For 15 crystals of space group R3m, UPET 0.3.1 calculations at the PET-OMat-S level give the mean nearest-neighbour distance, density and formation energy shown below.

| crystal | mean nearest-neighbour distance (Å) | density (g/cm³) | formation energy (eV/atom) |
|---|---|---|---|
| InBSb2 | 2.45 | 5.90 | 0.423 |
| Al3B2As5 | 2.26 | 4.03 | -0.096 |
| ZnIrP2 | 2.29 | 6.89 | -0.150 |
| Ga4In4BiSb3As4 | 2.59 | 5.54 | -0.173 |
| Sc3HfCu8 | 2.64 | 7.57 | -0.174 |
| Ta3AlCo8 | 2.47 | 11.61 | -0.243 |
| ZnBiAsSe | 2.58 | 5.80 | -0.255 |
| AlIn6As3P4 | 2.56 | 4.69 | -0.259 |
| Hg2Pb3SeS4 | 2.92 | 8.03 | -0.306 |
| Co2IrRuSi8 | 2.36 | 6.20 | -0.406 |
| NbCrCN | 2.10 | 7.00 | -0.445 |
| ScAlAs2 | 2.53 | 3.52 | -0.620 |
| ZnCdSe2 | 2.54 | 5.22 | -0.644 |
| MgGeSeS | 2.68 | 4.15 | -0.733 |
| Hf2Nb2RuN5 | 2.20 | 10.74 | -1.021 |

Formation energy ranges from -1.021 eV/atom for Hf2Nb2RuN5 to 0.423 eV/atom for InBSb2. The formation energy does not follow the mean nearest-neighbour distance in any clear way. For InBSb2 and Ta3AlCo8, mean nearest-neighbour distance is nearly equal (2.45 Å against 2.47 Å), while formation energy differs clearly (0.423 eV/atom against -0.243 eV/atom). For the 3 crystals that contain indium, the mean formation energy comes to -0.003 eV/atom. The remaining crystals give -0.424 eV/atom.

Such calculations say nothing about whether every one of these crystals can be made, and some have been described only on paper.